Results for crystals that contain selenium: bulk modulus, density and band gap

This table gives the bulk modulus, density and band gap of 8 crystals that contain selenium. All values were calculated with PBE+D3 using CP2K.

```
crystal   structure  bulk modulus (GPa)  density (g/cm³)  band gap (eV)
Te3Se         Im-3m                  60            6.408           0.00
TeSe3         Im-3m                  71            6.111           0.00
HgCdSe2       P-4m2                  49            6.689           0.00
Te3Se5        Pm-3m                  66            6.187           0.00
Zn2HgSe3       Immm                  72            7.627           0.00
LiGaSeS          Cm                  42            3.647           0.18
Cd2SeS        P-4m2                  55            5.154           0.76
BaSeS            Cc                  34            4.390           1.03
```

The lowest bulk modulus in this set is that of BaSeS (34 GPa), and the highest is that of Zn2HgSe3 (72 GPa). Crystals with a higher bulk modulus tend to have a smaller band gap, although the trend is not without exceptions. The tendency does not hold for Cd2SeS and HgCdSe2. The bulk modulus of Cd2SeS is higher (55 GPa, against 49 GPa for HgCdSe2). Its band gap is larger (0.76 eV, against 0.00 eV). Of the crystals in the table, 3 contain sulfur. Their mean bulk modulus is 44 GPa, while that of the others is 64 GPa.